The table lists the minimum direct gap and ionisation energy of 9 films with (110) faces, calculated with PBE in Quantum ESPRESSO.

```
crystal        crystal structure                     film  minimum direct gap (eV)  ionisation energy (eV)
LiZnN(110)                     –  10 Å, Li at the surface                    0.543                    3.74
BAs(110)             zinc blende                   15.3 Å                    1.444                    5.09
Zn3SO2(110)               Cmc2_1                   15.5 Å                    1.564                    6.35
SnPbO2(110)                 Imma                    7.9 Å                    1.861                    4.58
PbS(110)               rock salt                    4.2 Å                    1.942                    4.83
AlCuSe2(110)               I-42d                    4.0 Å                    2.533                    5.82
Li2O(110)           antifluorite                    8.2 Å                    3.352                    4.84
Sc2Si2O7(110)               C2/m                    5.1 Å                    3.664                    6.92
SiO2(110)                 rutile                    6.0 Å                    4.143                    8.11
```

The ionisation energy and the minimum direct gap tend to rise together: a higher ionisation energy usually comes with a larger minimum direct gap. Zn3SO2(110) and Li2O(110) run counter to this tendency. The ionisation energy of Zn3SO2(110) (6.35 eV) exceeds that of Li2O(110) (4.84 eV), whereas the minimum direct gap of Zn3SO2(110) (1.564 eV) is smaller than that of Li2O(110) (3.352 eV). The ionisation energy is highest for SiO2(110), at 8.11 eV, and lowest for LiZnN(110), at 3.74 eV.